Table of volume per atom, minimum direct gap and extinction coefficient at 589 nm for crystals that contain oxygen

Each of the 8 crystals that contain oxygen below is given with its volume per atom, minimum direct gap and extinction coefficient at 589 nm. These were calculated with TM in VASP.

```json
[
  {"crystal": "GeSnO3 (cubic perovskite)", "volume per atom (Å³)": 13.050, "minimum direct gap (eV)": 2.419, "extinction coefficient at 589 nm": 0.00},
  {"crystal": "GeSiO3 (cubic perovskite)", "volume per atom (Å³)": 9.161, "minimum direct gap (eV)": 2.401, "extinction coefficient at 589 nm": 0.00},
  {"crystal": "Sr2ZrTiO6 (P4/mmm)", "volume per atom (Å³)": 13.248, "minimum direct gap (eV)": 2.254, "extinction coefficient at 589 nm": 0.00},
  {"crystal": "Ca2ZrTiO6 (P4/mmm)", "volume per atom (Å³)": 12.851, "minimum direct gap (eV)": 2.146, "extinction coefficient at 589 nm": 0.00},
  {"crystal": "TiGeO3 (cubic perovskite)", "volume per atom (Å³)": 11.561, "minimum direct gap (eV)": 2.091, "extinction coefficient at 589 nm": 0.05},
  {"crystal": "HfGeO3 (cubic perovskite)", "volume per atom (Å³)": 13.462, "minimum direct gap (eV)": 1.845, "extinction coefficient at 589 nm": 0.26},
  {"crystal": "ZrGeO3 (cubic perovskite)", "volume per atom (Å³)": 13.889, "minimum direct gap (eV)": 1.794, "extinction coefficient at 589 nm": 0.27},
  {"crystal": "ZrTiPb2O6 (P4/mmm)", "volume per atom (Å³)": 13.398, "minimum direct gap (eV)": 1.731, "extinction coefficient at 589 nm": 0.01}
]
```

The minimum direct gap and the extinction coefficient at 589 nm tend to run opposite. A larger minimum direct gap usually comes with a lower extinction coefficient at 589 nm. This does not hold for HfGeO3 and ZrTiPb2O6. HfGeO3 has the larger minimum direct gap of the two, 1.845 eV against 1.731 eV. Its extinction coefficient at 589 nm of 0.26 is higher than the 0.01 of ZrTiPb2O6. Averaged over the 4 crystals that contain titanium, the extinction coefficient at 589 nm is 0.02. For the others it is 0.13.